# Survey of band gaps across crystals of space group Pm that contain oxygen

This table gives the band gaps of 11 crystals of space group Pm that contain oxygen. The values are results of calculations with TPSS in VASP. The crystal structures had been relaxed beforehand with PBE. The mean atomic mass is not a result of the calculations. It follows directly from the formula.

\begin{tabular}{lrr}
\hline
crystal & band gap (eV) & mean atomic mass (u) \\
\hline
MgCuO2 & 0.0 & 30 \\
Y2SiGeO7 & 4.4 & 36 \\
Li5In3O4 & 0.4 & 37 \\
TiV2WO8 & 0.0 & 38 \\
Zr2HfTiO8 & 3.1 & 45 \\
TiNb2WO8 & 0.0 & 45 \\
Ta3VO10 & 1.1 & 54 \\
Ta3SbO10 & 1.7 & 59 \\
ZrTi2Pb3O9 & 2.2 & 64 \\
La3LuO6 & 3.9 & 69 \\
In3Ag5O4 & 0.0 & 79 \\
\hline
\end{tabular}

Knowing the mean atomic mass of a crystal in this table does not tell us much about its band gap.